Table of formation energy and mean nearest-neighbour distance for crystals that contain germanium

Ran 15 crystals that contain germanium in SevenNet with SevenNet-l3i5. The table lists the resulting formation energy and mean nearest-neighbour distance. Mean atomic mass here is a formula value, not an output of the runs.

| crystal | formation energy (eV/atom) | mean nearest-neighbour distance (Å) | mean atomic mass (u) |
|---|---|---|---|
| GeSnSe2 (R3m) | -0.33 | 2.7945 | 87 |
| GeSnO4 (C2) | -1.44 | 1.8302 | 43 |
| GeSb2Te4 (R-3m) | -0.02 | 2.9925 | 118 |
| LuYMgGe2 (Cmmm) | -0.76 | 2.7534 | 87 |
| GeBi2Te2Se2 (I-4m2) | -0.16 | 2.9221 | 129 |
| WMoSi2Ge2 (Cm) | -0.22 | 2.6620 | 80 |
| VWSi3Ge (P4mm) | -0.28 | 2.5734 | 65 |
| Si4Ge11Sn (Pm) | 0.04 | 2.4462 | 64 |
| Si7Ge4SnC4 (P3m1) | 0.30 | 2.0722 | 41 |
| Ru4GeSn3 (R3) | -0.08 | 2.5583 | 104 |
| W2MoSi4Ge2 (Imm2) | -0.26 | 2.6469 | 80 |
| NiPdGe (P-62m) | -0.43 | 2.4573 | 79 |
| Si2Ge3SnN8 (Pm) | -0.28 | 1.8105 | 36 |
| Ti3GeO8 (Immm) | -2.65 | 1.9352 | 29 |
| TiGe2SnO6 (Amm2) | -1.69 | 1.9169 | 41 |

For mean nearest-neighbour distance, GeSb2Te4 is at the top with 2.9925 Å and Si2Ge3SnN8 at the bottom with 1.8105 Å. Where the mean atomic mass is higher, the mean nearest-neighbour distance is mostly larger as well.

Compare Ru4GeSn3 and WMoSi2Ge2. Ru4GeSn3 has the higher mean atomic mass, 104 u against 80 u. But its mean nearest-neighbour distance is smaller, 2.5583 Å against 2.6620 Å. Another exception: GeSnO4 against Ti3GeO8. The mean atomic mass of GeSnO4 is higher, 43 u against 29 u. Its mean nearest-neighbour distance is still smaller, 1.8302 Å against 1.9352 Å.